Table of band gaps: crystals with the rock-salt structure

For 9 crystals with the rock-salt structure, the band gaps were calculated with PBEsol+D3, using PySCF 2.15.1. The values are collected below. Before these calculations, the structures had been relaxed with PBEsol. Unlike the other columns, the mean atomic mass comes from the formula, not from the calculations.

```
crystal	mean atomic mass (u)	band gap (eV)
CsI	129.9	3.828
CsCl	84.2	4.848
KI	83.0	3.782
RbCl	60.5	4.838
CuCl	49.5	0.000
GaN	41.9	0.372
CaS	36.1	2.253
AlN	20.5	4.439
MgO	20.2	4.470
```

There is no clear connection here between the band gap and the mean atomic mass. A similar band gap does not mean a similar mean atomic mass: CsI and KI have band gaps of 3.828 eV and 3.782 eV but mean atomic masses of 129.9 u and 83.0 u.